**Ionisation energy, band gap and electron affinity of selected films that contain selenium**

Using PBEsol within VASP, we calculated the ionisation energy, band gap and electron affinity of 11 films that contain selenium. The results are collected in the table. Prior to these calculations, all structures had been relaxed using PBE.

\begin{tabular}{lrrrrr}
\hline
crystal & crystal structure & film & ionisation energy (eV) & band gap (eV) & electron affinity (eV) \\
\hline
Pb2SeS(11-20) & R-3m & 8.6 Å & 4.768 & 1.22 & 3.5 \\
CdPbSeS(11-20) & R3m & 8.3 Å & 5.015 & 1.40 & 3.6 \\
ZnCdSeS(11-20) & P3m1 & 4.1 Å & 6.148 & 2.50 & 3.6 \\
LiGaSe2(11-20) & R3m & 4.1 Å & 6.300 & 2.55 & 3.7 \\
ZnBe3TeSe2S(010) & Cm & 3.8 Å & 5.566 & 1.74 & 3.8 \\
Zn3TeSeS(11-20) & P3m1 & 8.2 Å & 5.574 & 1.74 & 3.8 \\
ZnSe(10-10) & wurtzite & 7.0 Å & 5.757 & 1.77 & 4.0 \\
Ge3TeSeS(010) & Cm & 4.0 Å & 5.059 & 0.90 & 4.2 \\
Cd3TeSeS(100) & Imm2 & 6.6 Å & 5.413 & 1.17 & 4.2 \\
ZnCd2SeS2(11-20) & P3m1 & 8.3 Å & 5.902 & 1.61 & 4.3 \\
AlAgSe2(110) & I-42d & 6.4 Å & 5.887 & 1.48 & 4.4 \\
\hline
\end{tabular}

The band gap ranges from 0.90 eV for Ge3TeSeS(010) to 2.55 eV for LiGaSe2(11-20). Crystals with a larger band gap tend to have a higher ionisation energy. A counterexample is given by ZnBe3TeSe2S(010) and AlAgSe2(110). With a band gap of 1.74 eV, ZnBe3TeSe2S(010) exceeds AlAgSe2(110) (1.48 eV) in this respect, but its ionisation energy, 5.566 eV, is lower than the 5.887 eV found for AlAgSe2(110). A comparable exception arises for Pb2SeS(11-20) and Ge3TeSeS(010). The larger band gap belongs to Pb2SeS(11-20) (1.22 eV, compared with 0.90 eV for Ge3TeSeS(010)), but the ionisation energy of Pb2SeS(11-20), 4.768 eV, is lower than that of Ge3TeSeS(010), 5.059 eV.